Results for crystals of space group F-43m: lattice parameter a and maximum zone-centre phonon frequency without LO shift

This table holds the calculated lattice parameter a and maximum zone-centre phonon frequency without LO shift of 10 crystals of space group F-43m. The calculations were done in VASP at the AM05 level.

| crystal | a (Å) | max. phonon at Γ, no LO shift (cm⁻¹) |
|---|---|---|
| TiAlNiCu | 5.89 | 316 |
| TiAlCuRh | 6.02 | 304 |
| TiAlCuIr | 6.03 | 309 |
| TiAlCuPt | 6.08 | 291 |
| TiAlRuW | 6.18 | 336 |
| TiAlWMo | 6.25 | 342 |
| TiTaAlW | 6.34 | 326 |
| TiSiO4 | 7.91 | 1070 |
| CsLiCrO4 | 8.21 | 951 |
| ZrSiO4 | 8.25 | 1047 |

Looking at the maximum zone-centre phonon frequency without LO shift column, the values range from 291 cm⁻¹ for TiAlCuPt up to 1070 cm⁻¹ for TiSiO4. In most cases, the crystal with the higher maximum zone-centre phonon frequency without LO shift also has the larger lattice parameter a. This does not hold for TiAlNiCu and TiAlCuPt. The maximum zone-centre phonon frequency without LO shift of TiAlNiCu is higher (316 cm⁻¹ against 291 cm⁻¹), but its lattice parameter a of 5.89 Å is smaller than the 6.08 Å of TiAlCuPt. Averaged over the 3 crystals that contain oxygen, the maximum zone-centre phonon frequency without LO shift is 1023 cm⁻¹. For the remaining crystals the mean is 318 cm⁻¹.